### Computed Fermi velocity and density of states near the Fermi level for selected crystals that contain palladium

We calculated the Fermi velocity and density of states near the Fermi level for 14 crystals that contain palladium with PBE in FLEUR. The results are given in the table. Unlike the other columns, the mean atomic mass was not calculated but taken from the chemical formula.

```
crystal             mean Fermi velocity (×10⁵ m/s)  mean atomic mass (u)  DOS within 0.2 eV of the Fermi level (states/eV per atom)
VPd2Pb (Heusler)                             2.820                117.75                                                      1.054
FePd3 (I4/mmm)                               3.058                 93.78                                                      0.708
MnPd (NiAs type)                             4.873                 80.68                                                      0.661
Ni2PdSn (F-43m)                              4.992                 85.63                                                      0.684
TaPd3 (I4/mmm)                               5.174                125.05                                                      0.373
ScZnAlPd (F-43m)                             5.355                 60.93                                                      0.431
LuZnAlPd (F-43m)                             6.312                 93.44                                                      0.410
NiPdSn2 (P-3m1)                              7.081                100.63                                                      0.526
Al2CdPd (Heusler)                            7.130                 68.20                                                      0.575
PdSb (NiAs type)                             7.613                114.09                                                      0.473
AgAu2Pd (P-6m2)                              8.140                152.06                                                      0.399
PdSi (zinc blende)                           9.542                 67.25                                                      0.449
LiAl2Pd (Heusler)                           10.711                 41.83                                                      0.226
Al2AgPd (Heusler)                           12.452                 67.06                                                      0.211
```

In this set, the Fermi velocity ranged from 2.820 ×10⁵ m/s for VPd2Pb to 12.452 ×10⁵ m/s for Al2AgPd. Crystals with a higher Fermi velocity mostly had a lower density of states near the Fermi level, though the tendency was not strict. Comparing PdSb with TaPd3 gave a counterexample. The Fermi velocity of PdSb, 7.613 ×10⁵ m/s, was higher than that of TaPd3, 5.174 ×10⁵ m/s, whereas its density of states near the Fermi level, 0.473 states/eV per atom, was higher than the 0.373 states/eV per atom found for TaPd3. The comparison of Al2CdPd and ScZnAlPd gave a further exception. For Al2CdPd the Fermi velocity came out higher, at 7.130 ×10⁵ m/s against 5.355 ×10⁵ m/s, and the density of states near the Fermi level came out higher, at 0.575 states/eV per atom against 0.431 states/eV per atom. The 5 crystals that contain aluminium had a mean Fermi velocity of 8.392 ×10⁵ m/s, against 5.921 ×10⁵ m/s for the rest.